Below are minimum optical phonon frequency, formation energy, maximum zone-centre phonon frequency without LO shift and mean nearest-neighbour distance for 7 crystals that contain tin, as obtained from calculations with MACE-MPA-0 in MACE 0.3.16.

| crystal | structure | min. optical phonon at Γ (cm⁻¹) | formation energy (eV/atom) | max. phonon at Γ, no LO shift (cm⁻¹) | mean nearest-neighbour distance (Å) |
|---|---|---|---|---|---|
| KCaNbSnO6 | F-43m | -182.2 | -2.4148 | 824 | 2.1815 |
| Sr3Ti2SnO9 | Cmmm | -175.2 | -2.9691 | 774 | 2.1215 |
| TaRuSn2O6 | Pmm2 | -88.9 | -1.7146 | 586 | 2.0405 |
| Si2GeSnTe8 | P3 | -52.0 | 0.0914 | 278 | 2.5809 |
| Cu2ZnSnSe4 | I-42m | 56.9 | -0.4023 | 211 | 2.4651 |
| SiGeSn2O8 | I-4 | 90.1 | -1.9408 | 822 | 1.7962 |
| Fe3Sn | Fm-3m | 166.4 | 0.0881 | 225 | 2.6081 |

Fe3Sn has the largest mean nearest-neighbour distance, at 2.6081 Å. SiGeSn2O8 has the smallest, at 1.7962 Å. The data show a tendency for formation energy to increase with mean nearest-neighbour distance: entries with a larger mean nearest-neighbour distance mostly have a higher formation energy. The tendency does not hold for KCaNbSnO6 compared with TaRuSn2O6. With mean nearest-neighbour distance values of 2.1815 Å and 2.0405 Å, their formation energies are -2.4148 eV/atom and -1.7146 eV/atom, so the formation energy of KCaNbSnO6 is lower.

Phonon frequencies below zero in this table are imaginary frequencies. They show that the structure is unstable in this form.